Crystals that contain tungsten: formation energy and volume per atom

For 9 crystals that contain tungsten, the formation energy and volume per atom were calculated with r2SCAN+rVV10 using VASP, and the results are collected in the table below. Whereas the other quantities were calculated, the mean atomic mass is fixed by the chemical formula.

| crystal | formation energy (eV/atom) | mean atomic mass (u) | volume per atom (Å³) |
|---|---|---|---|
| WO2 (fluorite) | -1.60 | 71.9 | 9.84 |
| NbW2MoS8 (P-6m2) | -1.06 | 67.8 | 18.42 |
| WMo3S8 (Imm2) | -1.04 | 60.7 | 18.09 |
| TaWSeS3 (C2/m) | -1.01 | 90.0 | 19.55 |
| NbW2MoSe8 (Pmm2) | -0.73 | 99.0 | 21.06 |
| NbW3Se8 (Pmm2) | -0.70 | 106.3 | 21.06 |
| TaWN (R3m) | -0.54 | 126.3 | 12.65 |
| Nb3WTe7S (Pm) | -0.44 | 115.7 | 25.66 |
| WMoN2 (Pmm2) | -0.40 | 77.0 | 10.15 |

A tendency can be observed for the mean atomic mass to be higher in crystals whose formation energy is higher, though not without exceptions. The tendency does not hold for WMoN2 and NbW3Se8. The formation energy is -0.40 eV/atom for WMoN2 and -0.70 eV/atom for NbW3Se8, but the mean atomic mass of WMoN2, 77.0 u, is lower than the 106.3 u of NbW3Se8. The formation energy ranges from -1.60 eV/atom for WO2 to -0.40 eV/atom for WMoN2.